We report here the maximum atomic spin moment and density of states near the Fermi level of 12 films with (11-20) faces, each calculated with PBEsol in VASP.

```
crystal             crystal structure                    film  max. spin moment of an atom (μB)  DOS within 0.2 eV of the Fermi level (states/eV per atom)
Co3Ni3Pd2Pt(11-20)                  –  8 Å, Pt at the surface                               2.0                                                       1.28
Ni4PdPt2(11-20)                   R3m                   4.0 Å                               0.9                                                       1.78
CoW(11-20)                    WC type                   4.0 Å                               1.2                                                       1.28
FeCo2(11-20)                    P-6m2                   7.3 Å                               2.9                                                       0.94
FeCu(11-20)                      R-3m                   8.7 Å                               2.8                                                       0.84
NiPd(11-20)                   WC type                   8.0 Å                               0.9                                                       1.64
MnCrTe2(11-20)                  P-3m1                   6.1 Å                               3.6                                                       0.64
Ti4AlCoN2(11-20)                P-6m2                   4.4 Å                               0.8                                                       0.71
Al2Co(11-20)                    P-3m1                   4.1 Å                               1.4                                                       0.89
MnFeSeS(11-20)                    R3m                   5.2 Å                               3.6                                                       0.78
CoPt(11-20)                      R-3m                   9.3 Å                               2.0                                                       1.25
MgZnCuO3(11-20)                  P3m1                   4.8 Å                               0.5                                                       0.36
```

For the 3 entries that contain iron, the mean maximum atomic spin moment is 3.1 μB, against 1.5 μB for the others. The maximum atomic spin moment and the density of states near the Fermi level do not appear to be related in any systematic way here.